Table of formation energy, density and mean nearest-neighbour distance for crystals that contain tungsten

The table lists formation energy, density and mean nearest-neighbour distance for 9 crystals that contain tungsten. All values were calculated with PBE in Quantum ESPRESSO 7.5.

```
crystal   structure  formation energy (eV/atom)  density (g/cm³)  mean nearest-neighbour distance (Å)
WSnO5        Pmn2_1                     −1.7443             6.26                                 1.90
TaNb2W2      I4/mmm                     −0.0609            14.16                                 2.79
ZrWN2         P-3m1                     −0.7668            11.24                                 2.23
W3Mo5N8        P3m1                     −0.3485            11.66                                 2.16
TiWO5            Cc                     −2.4506             6.29                                 1.82
TaAl10W        P312                     −0.1674             5.54                                 2.77
CuW2       fluorite                      1.0815            14.55                                 2.52
W2SiGeO8         Pm                     −1.9227             8.16                                 1.87
W4SN          I-4m2                      0.4506            15.47                                 2.23
```

The formation energy is highest for CuW2 (1.0815 eV/atom). It is lowest for TiWO5 (−2.4506 eV/atom). Where the formation energy is higher, the mean nearest-neighbour distance is usually larger too.

The tendency fails for CuW2 and TaNb2W2. The formation energy is 1.0815 eV/atom for CuW2 and −0.0609 eV/atom for TaNb2W2. The mean nearest-neighbour distance is 2.52 Å for CuW2 and 2.79 Å for TaNb2W2, so that of CuW2 is smaller. Crystals that contain oxygen number 3. Their formation energy averages −2.0392 eV/atom. The rest average 0.0314 eV/atom.

With PBE, calculated volumes are usually slightly larger than experiment. This makes the densities slightly too low.